In Elk, we ran LDA calculations on 7 crystals that contain carbon. The table holds the resulting Fermi velocity and density of states near the Fermi level. The column with the mean atomic mass was not calculated in the simulations but taken from the formula of each crystal.

\begin{tabular}{lrrrr}
\hline
crystal & structure & mean atomic mass (u) & mean Fermi velocity (×10⁵ m/s) & DOS within 0.2 eV of the Fermi level (states/eV per atom) \\
\hline
HfTaCN & R3m & 96.4 & 7.94 & 0.287 \\
ZrC & rock salt & 51.6 & 5.63 & 0.151 \\
TaC & rock salt & 96.5 & 9.67 & 0.308 \\
HfVCN & R3m & 63.9 & 4.15 & 0.430 \\
NbC & rock salt & 52.5 & 8.31 & 0.353 \\
HfNbCN & R3m & 74.4 & 6.96 & 0.321 \\
ZrHfCN & R3m & 73.9 & 8.55 & 0.237 \\
\hline
\end{tabular}

In this table, the Fermi velocity and the density of states near the Fermi level show no clear relation.